Formation energy, density and volume per atom of crystals of space group R3m

We list below the formation energy, density and volume per atom of 12 crystals of space group R3m. None of these numbers is measured: all come from MACE-MPA-0+D3(BJ) calculations run in MACE 0.3.16.

```json
[
  {"crystal": "Hf2BrN2Cl", "formation energy (eV/atom)": -2.01, "density (g/cm³)": 7.9, "volume per atom (Å³)": 17.467},
  {"crystal": "GaIn4As5", "formation energy (eV/atom)": -0.19, "density (g/cm³)": 5.4, "volume per atom (Å³)": 27.621},
  {"crystal": "Zn3AlInO6", "formation energy (eV/atom)": -1.78, "density (g/cm³)": 5.4, "volume per atom (Å³)": 12.139},
  {"crystal": "BaSrZr2O6", "formation energy (eV/atom)": -3.45, "density (g/cm³)": 5.6, "volume per atom (Å³)": 14.884},
  {"crystal": "MgZnTe2", "formation energy (eV/atom)": -0.58, "density (g/cm³)": 4.6, "volume per atom (Å³)": 30.916},
  {"crystal": "Zn3Be2Se2S3", "formation energy (eV/atom)": -0.81, "density (g/cm³)": 4.2, "volume per atom (Å³)": 18.570},
  {"crystal": "HfSi3O8", "formation energy (eV/atom)": -3.00, "density (g/cm³)": 2.7, "volume per atom (Å³)": 19.884},
  {"crystal": "Cd2TeSe", "formation energy (eV/atom)": -0.45, "density (g/cm³)": 5.6, "volume per atom (Å³)": 31.901},
  {"crystal": "AlGa3P4", "formation energy (eV/atom)": -0.45, "density (g/cm³)": 3.7, "volume per atom (Å³)": 20.225},
  {"crystal": "GaAlSb2", "formation energy (eV/atom)": -0.10, "density (g/cm³)": 4.9, "volume per atom (Å³)": 28.823},
  {"crystal": "In2SeS", "formation energy (eV/atom)": -0.55, "density (g/cm³)": 4.9, "volume per atom (Å³)": 28.723},
  {"crystal": "Zr2SiGeO8", "formation energy (eV/atom)": -2.73, "density (g/cm³)": 2.3, "volume per atom (Å³)": 25.110}
]
```

If we compare two crystals, the one with the higher formation energy will in most cases also have the larger volume per atom. GaIn4As5 and MgZnTe2 go against this. Although GaIn4As5 has the higher formation energy of the two (-0.19 eV/atom and -0.58 eV/atom), its volume per atom of 27.621 Å³ is smaller than the 30.916 Å³ of MgZnTe2. Zn3AlInO6 and HfSi3O8 also go against the tendency. Although Zn3AlInO6 has the higher formation energy (-1.78 eV/atom compared with -3.00 eV/atom), its volume per atom (12.139 Å³) is smaller than that of HfSi3O8 (19.884 Å³). If we take the 4 crystals that contain oxygen, their formation energy averages -2.74 eV/atom. For the rest of the table the average is -0.64 eV/atom. The formation energy ranges from -3.45 eV/atom for BaSrZr2O6 up to -0.10 eV/atom for GaAlSb2.